### Crystals of space group Fm-3m that contain nitrogen: lattice parameter a and density

We calculated the lattice parameter a and density of 10 crystals of space group Fm-3m that contain nitrogen with PBE, using Quantum ESPRESSO, and collected the results in the table below.

| crystal | a (Å) | density (g/cm³) |
|---|---|---|
| Cs2LiMnC6N6 | 10.7226 | 2.6 |
| Sr6BiSbN2 | 10.4527 | 5.1 |
| Ca6Sb2AsN | 10.3180 | 3.5 |
| La6AlInN2 | 10.2432 | 6.2 |
| Li6Br3N | 9.0098 | 2.7 |
| Mn6NiIrN2 | 7.7244 | 8.8 |
| Cr6Cu2CN | 7.6012 | 7.0 |
| Fe8CN | 7.5864 | 7.2 |
| Mn6CoIrN2 | 7.5153 | 9.5 |
| Mn6FeIrN2 | 7.4794 | 9.6 |

The range of density runs from 2.6 g/cm³ for Cs2LiMnC6N6 up to 9.6 g/cm³ for Mn6FeIrN2. Crystals with a larger lattice parameter a tend to have a lower density. Sr6BiSbN2 and Li6Br3N go against this. Sr6BiSbN2 has the larger lattice parameter a (10.4527 Å against 9.0098 Å), yet its density is higher (5.1 g/cm³ against 2.7 g/cm³). Crystals that contain iridium (3 of them) average 9.3 g/cm³ in density, against 4.9 g/cm³ for the remainder.